The table holds calculated band gaps of 9 crystals that contain hafnium. Method: vdW-DF-C09. Program: SIESTA. These calculations start from structures relaxed with another method, r2SCAN. The column for mean atomic mass is not a result of the calculations. It is taken from the formula.

| crystal | structure | band gap (eV) | mean atomic mass (u) |
|---|---|---|---|
| HfRe2 | P6_3/mmc | 0.0 | 183.64 |
| HfTaNbRu3 | P4mm | 0.0 | 125.93 |
| Hf3W2MoN6 | P-62m | 0.0 | 90.26 |
| BaHf2PbO6 | P4/mmm | 3.4 | 79.75 |
| Hf3Mo3C2N4 | P-3m1 | 0.0 | 75.28 |
| HfO2 | Pca2_1 | 4.3 | 70.16 |
| Hf2GeN4 | Imma | 0.8 | 69.38 |
| HfSiGe2O8 | C2/m | 2.2 | 39.99 |
| CaHfAl2O6 | R32 | 4.0 | 36.85 |

For HfO2 and Hf2GeN4, the mean atomic mass is close: 70.16 u and 69.38 u. The band gap, however, is 4.3 eV for HfO2 and 0.8 eV for Hf2GeN4. Where the mean atomic mass is higher, the band gap is mostly smaller.

BaHf2PbO6 and Hf2GeN4 break the trend. The mean atomic mass is higher for BaHf2PbO6 (79.75 u) than for Hf2GeN4 (69.38 u). The band gap is larger for BaHf2PbO6 (3.4 eV) than for Hf2GeN4 (0.8 eV). HfO2 and HfSiGe2O8 likewise do not follow the tendency. For HfO2, the mean atomic mass is 70.16 u. For HfSiGe2O8, it is 39.99 u. The band gap is 4.3 eV for HfO2 and 2.2 eV for HfSiGe2O8. So HfO2 has the higher mean atomic mass, but its band gap is larger. For the 4 crystals that contain oxygen, the band gap averages 3.5 eV. For the remaining crystals it averages 0.2 eV.